# Crystals that contain oxygen compared by density, mean nearest-neighbour distance and effective hole mass

GPAW calculations at the PBEsol level gave the density, mean nearest-neighbour distance and effective hole mass of the 18 crystals that contain oxygen listed here.

\begin{tabular}{lrrrr}
\hline
crystal & structure & density (g/cm³) & mean nearest-neighbour distance (Å) & hole mass (mₑ) \\
\hline
ZrTiPb2O6 & Fm-3m & 8.3 & 2.14 & 0.43 \\
TiSnPb2O6 & Amm2 & 8.6 & 2.04 & 0.56 \\
Ca4SeO3 & Pm-3m & 3.5 & 2.58 & 0.58 \\
ZrSnPb2O6 & I4mm & 8.6 & 2.13 & 0.65 \\
MnO & R-3m & 5.6 & 2.19 & 0.68 \\
NbBiO4 & P-4m2 & 8.3 & 2.12 & 0.74 \\
LaYSc2O6 & R32 & 5.4 & 2.11 & 0.80 \\
Ca3CdO4 & Pm-3m & 4.6 & 2.38 & 0.82 \\
ScAl2GaO6 & P-3m1 & 4.4 & 1.91 & 0.85 \\
ZrHfSn2O6 & R3m & 7.0 & 2.06 & 0.89 \\
BaSrTiSnO6 & Pmm2 & 6.2 & 2.11 & 1.08 \\
NbInO4 & Cmmm & 6.1 & 2.00 & 1.92 \\
LaLuAl2O6 & P-3m1 & 6.2 & 1.95 & 1.93 \\
BaGeO3 & P6\_3mc & 6.0 & 2.10 & 2.12 \\
YScSi2O7 & C2 & 3.8 & 1.74 & 2.36 \\
HfTiO4 & I-4m2 & 6.3 & 1.98 & 2.43 \\
HfZnO3 & R3c & 8.4 & 2.01 & 2.70 \\
LuPO4 & P6\_222 & 5.5 & 1.67 & 4.43 \\
\hline
\end{tabular}

The mean nearest-neighbour distance tends to be smaller where the effective hole mass is larger. Ca3CdO4 runs against this: its effective hole mass is larger than that of TiSnPb2O6 (0.82 mₑ against 0.56 mₑ), but its mean nearest-neighbour distance is larger (2.38 Å against 2.04 Å). The effective hole mass ranges from 0.43 mₑ for ZrTiPb2O6 to 4.43 mₑ for LuPO4. The effective hole mass averages 0.55 mₑ over the 3 crystals that contain lead and 1.62 mₑ over all others.